Crystals that contain arsenic: calculated transverse speed of sound, elastic constant C12 and minimum optical phonon frequency

Gathered in the table are 16 crystals that contain arsenic, together with their transverse speed of sound, elastic constant C12 and minimum optical phonon frequency as calculated with MACE 0.3.16 using MACE-MPA-0.

```
crystal       structure  transverse speed of sound (km/s)  C12 (GPa)  min. optical phonon at Γ (cm⁻¹)
Al3In2As3P2         R3m                             2.728         53                            37.62
Nb2Cd3As4         P-43m                             1.663         47                           −30.95
ZnAlAsSe            R3m                             2.722         50                            69.07
Al4AsP3           I-42m                             4.008         77                           130.62
Cs5Sr2As3        I4/mmm                             1.622         14                            29.80
In4SbAs3          P-43m                             1.867         41                            47.81
Al2In3As3P2         R3m                             2.459         48                            34.85
RbMg4As2P        P4/mmm                             2.208         16                            26.92
InBAsN              R3m                             2.038         44                            80.07
Li5HfAs2N        P4/mmm                             3.203         25                          −125.25
Li5ZrAs2N        P4/mmm                             3.400         29                          −131.45
Ga2AsP              R3m                             2.963         48                            74.95
Fe3As        Cu3Au type                             2.123        117                           113.68
MgSiAs2            R-3m                             2.951         48                           121.22
Ni6BAs2           P-62m                             2.533        143                           102.11
Al8Sb3As3P2        P3m1                             2.930         51                            31.24
```

Taken together, the entries show the elastic constant C12 growing with the minimum optical phonon frequency in most cases, so that a higher minimum optical phonon frequency mostly goes with a higher elastic constant C12. One pair that goes against it is InBAsN and Al8Sb3As3P2. Although InBAsN has the higher minimum optical phonon frequency, 80.07 cm⁻¹ compared with 31.24 cm⁻¹, its elastic constant C12 of 44 GPa is lower than the 51 GPa of Al8Sb3As3P2. Likewise, MgSiAs2 has a higher minimum optical phonon frequency than Al3In2As3P2, with 121.22 cm⁻¹ against 37.62 cm⁻¹, but its elastic constant C12 of 48 GPa is nonetheless lower than that of Al3In2As3P2, which is 53 GPa. At one end of the range of minimum optical phonon frequencies stands Al4AsP3 with 130.62 cm⁻¹, at the other Li5ZrAs2N with −131.45 cm⁻¹. The 3 crystals that contain nitrogen have a mean minimum optical phonon frequency of −58.88 cm⁻¹, compared with 60.69 cm⁻¹ for the remainder. Following common practice, imaginary phonon frequencies are listed as negative numbers in the table, so any negative entry signals that the structure, as given, is not stable.